Computed densities of states near the Fermi level for a set of crystals of three elements

For 12 crystals of three elements we collect here the densities of states near the Fermi level, obtained from calculations with LAK in VASP. These calculations start from structures previously relaxed with r2SCAN. The mean atomic mass is included for reference. It comes from the formula, not from the calculations.

| crystal | DOS within 0.2 eV of the Fermi level (states/eV per atom) | mean atomic mass (u) |
|---|---|---|
| Ge4SnPb (I-4m2) | 0.06 | 102.7 |
| Cu2GeSe3 (Imm2) | 0.11 | 72.8 |
| GeSn3Pb4 (P2) | 0.14 | 157.2 |
| TaNbN2 (Pmma) | 0.15 | 75.5 |
| WSiC2 (P6_3mc) | 0.32 | 59.0 |
| WMoN2 (Pmc2_1) | 0.33 | 77.0 |
| NiCu5Sn2 (Pmm2) | 0.33 | 76.7 |
| SiPb2C (Cm) | 0.33 | 113.6 |
| Co3PtSi4 (R3) | 0.43 | 60.5 |
| FeCo2Si6 (P-3m1) | 0.49 | 38.0 |
| TiMoN (I4_1md) | 0.68 | 52.6 |
| TiAlNi4 (F-43m) | 0.72 | 51.6 |

The density of states near the Fermi level and the mean atomic mass broadly run against each other: where the density of states near the Fermi level is higher, the mean atomic mass is usually lower. Compare SiPb2C with Cu2GeSe3. Although SiPb2C has the higher density of states near the Fermi level (0.33 states/eV per atom versus 0.11 states/eV per atom), its mean atomic mass of 113.6 u is higher than that of Cu2GeSe3, which is 72.8 u. If we separate out the 3 crystals that contain germanium, their mean density of states near the Fermi level comes to 0.10 states/eV per atom, while the rest average 0.42 states/eV per atom. The density of states near the Fermi level is highest for TiAlNi4 (0.72 states/eV per atom) and lowest for Ge4SnPb (0.06 states/eV per atom).